### Calculated maximum atomic spin moment and gap between filled and empty levels for point defects in crystals that contain manganese

This record gives calculated maximum atomic spin moment and gap between filled and empty levels for 10 point defects in crystals that contain manganese. The calculations were run in CP2K 2026.2 with PBE. The crystal structures had been relaxed with PBEsol beforehand.

\begin{tabular}{lrrrr}
\hline
crystal & crystal structure & defect & max. spin moment of an atom (μB) & gap between filled and empty levels (eV) \\
\hline
MnGeO3 & R-3 & H interstitial, cell of 41 atoms & 4.8 & 0.0 \\
Mn3Cd2Te5 & R3m & Sb-doped, cell of 30 atoms & 4.8 & 0.0 \\
MnZnTe2 & P-4m2 & Mn-on-Zn antisite, cell of 32 atoms & 4.7 & 1.1 \\
CsMnCl3 & R3m & Cs vacancy (site 3 of 3), cell of 29 atoms & 4.7 & 0.0 \\
MnCdSe2 & C2/m & Mn-on-Cd antisite, cell of 32 atoms & 4.6 & 0.4 \\
MnBi2Se4 & C2/m & Mn-on-Bi antisite (6-fold site), cell of 28 atoms & 4.6 & 0.0 \\
TiMnO3 & R3c & Mn vacancy, cell of 39 atoms & 4.5 & 0.2 \\
Mn3O4 & I4\_1/amd & Sn-doped, cell of 28 atoms & 4.5 & 0.0 \\
MnS & R-3m & S interstitial, cell of 29 atoms & 4.4 & 0.6 \\
Li2MgMn3O8 & R-3m & Li vacancy, cell of 27 atoms & 2.8 & 0.0 \\
\hline
\end{tabular}

Across these crystals, the maximum atomic spin moment gave no useful indication of the gap between filled and empty levels.